### The distance to the site's neighbours and maximum gap near the Fermi level of point defects in crystals that contain zinc from calculation

The table lists the calculated distance to the site's neighbours and maximum gap near the Fermi level of 9 point defects in crystals that contain zinc, obtained with PBE in VASP 6.6.1.

```
crystal	crystal structure	defect	mean distance to neighbours (Å)	max. gap near the Fermi level (eV)
ZnSiN2	Pna2_1	Ge-doped, cell of 32 atoms	1.86	3.06
MgZnSi2O6	R3	7.14% Ga	1.99	4.12
MgZn2O3	P3m1	8.33% Cu	2.02	0.43
Zn3GaInO6	R3m	Mg-doped, cell of 44 atoms	2.16	1.24
Mg2ZnO3	C2/c	Li-doped, cell of 36 atoms	2.19	2.86
Zn2SeS	R3m	As-doped, cell of 28 atoms	2.41	1.12
MgZnCdS3	P3m1	Hg-doped, cell of 36 atoms	2.56	1.43
Zn3Cd2SeS4	R3m	Br-doped, cell of 30 atoms	2.75	0.49
HgZnTe2	P3m1	11.1% Bi	3.04	0.20
```

The distance to the site's neighbours ranges from 1.86 Å for Ge-doped ZnSiN2 to 3.04 Å for HgZnTe2 with 11.1% Bi. In general, the maximum gap near the Fermi level is smaller for crystals whose distance to the site's neighbours is larger. One exception is Hg-doped MgZnCdS3, whose distance to the site's neighbours (2.56 Å) is larger than that of MgZn2O3 with 8.33% Cu (2.02 Å) while its maximum gap near the Fermi level (1.43 eV) is larger than that of MgZn2O3 with 8.33% Cu (0.43 eV). Nearly equal distance to the site's neighbours does not imply similar maximum gap near the Fermi level: MgZnSi2O6 with 7.14% Ga and MgZn2O3 with 8.33% Cu have 1.99 Å and 2.02 Å, but 4.12 eV and 0.43 eV.